# Distance to the site's neighbours, density of states near the Fermi level and change in volume per atom of point defects in crystals that contain lithium

All distance to the site's neighbours, density of states near the Fermi level and change in volume per atom values in the following table come from PBEsol calculations in GPAW. The table covers 16 point defects in crystals that contain lithium.

```
crystal,crystal structure,defect,mean distance to neighbours (Å),DOS within 0.4 eV of the Fermi level (states/eV per atom),change in volume (%)
Na5Li3,Im-3m,"Bi-doped, cell of 32 atoms",3.2719,0.5,-2.699
Li3In,Fm-3m,"Mn-doped, cell of 32 atoms",2.8407,0.4,-2.305
LiCdSn,P6_3/mmc,8.33% Zn,2.6102,0.3,-1.111
Li3Ga2,R-3m,"Cu-doped, cell of 35 atoms",2.8250,0.2,-0.648
LiAl2Rh,Heusler,"Ge-doped, cell of 32 atoms",2.5716,0.4,-0.049
Li,R-3m,"Sc-doped, cell of 48 atoms",3.1121,0.5,-0.044
Li3Pb,Fm-3m,"Bi-doped, cell of 32 atoms",2.8744,0.3,0.254
LiGa2Ir,I4/mmm,"12.5% Pd, +1.5% biaxial strain in the (001) plane",2.8107,0.4,0.352
LiAl,R-3m,"Hg-doped, +2% biaxial strain in the (111) plane, cell of 32 atoms",2.7566,0.2,0.378
LiBeCuIr,F-43m,"Zn-doped, cell of 32 atoms",2.4444,0.2,0.651
LiGaAg2,Heusler,"Cd-doped, cell of 32 atoms",2.7611,0.3,0.895
LiZn3,P6_3/mmc,"Ga-doped, cell of 24 atoms",2.7262,0.2,1.313
LiTlNi2,P6_3/mmc,"Ag-doped, cell of 24 atoms",2.5564,0.7,1.447
Li2AlGa2Ge,Cm,"Cd-doped, cell of 24 atoms",2.7479,0.3,1.545
LiFeP,P4/nmm,12.5% Sb,2.4691,0.5,3.503
LiCo6P4,P-6m2,25% Te,2.4558,0.6,9.390
```

The largest change in volume per atom in the table belongs to LiCo6P4 with 25% Te (9.390 %), the smallest to Bi-doped Na5Li3 (-2.699 %). A larger distance to the site's neighbours tends to come with a smaller change in volume per atom here, although the pattern is not strict. There are exceptions, such as LiGa2Ir with 12.5% Pd and LiCdSn with 8.33% Zn: LiGa2Ir with 12.5% Pd has the larger distance to the site's neighbours (2.8107 Å against 2.6102 Å), yet its change in volume per atom is larger (0.352 % against -1.111 %). LiFeP with 12.5% Sb and LiCo6P4 with 25% Te have nearly the same distance to the site's neighbours (2.4691 Å and 2.4558 Å) but clearly different changes in volume per atom (3.503 % and 9.390 %).